Densities of states near the Fermi level of crystals of space group P4/mmm that contain nitrogen

For 8 crystals of space group P4/mmm that contain nitrogen, the table gives the densities of states near the Fermi level as calculated with PBE in SIESTA. The geometries come from an earlier relaxation with PBEsol. The mean atomic mass requires no calculation beyond the formula.

```
crystal    DOS within 0.2 eV of the Fermi level (states/eV per atom)  mean atomic mass (u)
TiTaNb2N4                                                      0.447                 58.83
Hf2CN                                                          0.212                 95.75
GaCo6PdN2                                                      1.049                 55.78
ZrTaNb2N4                                                      0.440                 64.25
HfV3N4                                                         0.787                 48.42
Mn6In2CN                                                       0.811                 58.53
TaNb2VN4                                                       0.525                 59.22
HfTaNb2N4                                                      0.429                 75.16
```

The density of states near the Fermi level ranges from 0.212 states/eV per atom for Hf2CN to 1.049 states/eV per atom for GaCo6PdN2. The density of states near the Fermi level tends to fall as the mean atomic mass rises. GaCo6PdN2 and HfV3N4 run against this tendency. GaCo6PdN2 has the higher mean atomic mass, 55.78 u against 48.42 u, but its density of states near the Fermi level, 1.049 states/eV per atom, is higher than the 0.787 states/eV per atom of HfV3N4. The 4 crystals that contain niobium have a mean density of states near the Fermi level of 0.460 states/eV per atom. The others have a mean of 0.715 states/eV per atom. Compare TiTaNb2N4 and Mn6In2CN: mean atomic mass 58.83 u and 58.53 u, density of states near the Fermi level 0.447 states/eV per atom and 0.811 states/eV per atom. The first pair is close, the second is not. The density of states near the Fermi level decreases at every step along TiTaNb2N4 0.447 states/eV per atom, ZrTaNb2N4 0.440 states/eV per atom, HfTaNb2N4 0.429 states/eV per atom, where only one element changes down a group.

The calculations leave open whether each of these crystals can be made. Some have so far only been described on paper.